None of the numbers in this table were measured. They are the band gaps of 15 crystals of two elements, computed with rVV10 in Quantum ESPRESSO. Before these calculations, each structure was relaxed with another method, PBEsol. Unlike the other columns, the mean atomic mass requires no calculation of the crystal. The formula alone fixes it.

| crystal | structure | mean atomic mass (u) | band gap (eV) |
|---|---|---|---|
| Si3N4 | P6_3/m | 20 | 4.404 |
| HfO2 | P2_1/c | 70 | 4.148 |
| HfO2 | P4_2/mnm | 70 | 4.067 |
| ZrO2 | Pca2_1 | 41 | 3.901 |
| TiO2 | P2_1/c | 27 | 2.244 |
| SrC2 | P-1 | 37 | 1.747 |
| SiC | zinc blende | 20 | 1.571 |
| CaC2 | P-1 | 21 | 1.375 |
| Na3P | P6_3/mmc | 25 | 0.455 |
| W2Mo | Fmmm | 155 | 0.000 |
| Zn3Sb2 | Pn-3m | 88 | 0.000 |
| PdBi | NiAs type | 158 | 0.000 |
| Al2Pt | antifluorite | 83 | 0.000 |
| InAu3 | P-3m1 | 176 | 0.000 |
| Ag2F | CdI2 type | 78 | 0.000 |

There is a general tendency in the table for a larger band gap to go along with a lower mean atomic mass. One exception is HfO2 (P2_1/c). Its band gap of 4.148 eV is larger than the 1.375 eV of CaC2, but its mean atomic mass, at 70 u, is higher than that of CaC2, at 21 u. The tendency does not hold for HfO2 (P4_2/mnm) and Na3P either. Here HfO2 (P4_2/mnm) is the crystal with the larger band gap, 4.067 eV as opposed to 0.455 eV, while its mean atomic mass (70 u) is higher than that of Na3P (25 u).